I ran rev-vdW-DF2 calculations in CP2K on 10 films that contain gallium to get their minimum direct gap and ionisation energy. The table gives the results. Before these calculations I relaxed the structures with PBE.

```
crystal             crystal structure    film  minimum direct gap (eV)  ionisation energy (eV)
CaGa2As2(11-20)                  R-3m   4.0 Å                    1.022                    4.23
GaSb(110)                 zinc blende   8.8 Å                    0.786                    4.64
Al2Ga2Sb3As(11-20)                R3m  10.8 Å                    0.654                    4.78
Ga4InAs2P3(11-20)                 R3m   6.0 Å                    0.648                    5.26
Ga5AsP4(010)                       Cm   7.9 Å                    1.456                    5.32
GaP(10-10)                   wurtzite  10.1 Å                    1.490                    5.33
Al2GaSbAs2(11-20)                P3m1   4.2 Å                    1.751                    5.51
GaCuSe2(110)                    I-42d   4.0 Å                    1.791                    5.58
Ga2InN3(010)                     Imm2   5.0 Å                    1.227                    6.04
AgGaS2(110)                     I-42d   8.2 Å                    1.589                    6.15
```

- Crystals with a higher ionisation energy mostly have a larger minimum direct gap as well, though not without exceptions.
- Ga4InAs2P3(11-20) does not fit this: its ionisation energy is higher than that of CaGa2As2(11-20) (5.26 eV against 4.23 eV), yet its minimum direct gap is smaller (0.648 eV against 1.022 eV).
- The minimum direct gap ranges from 0.648 eV for Ga4InAs2P3(11-20) to 1.791 eV for GaCuSe2(110).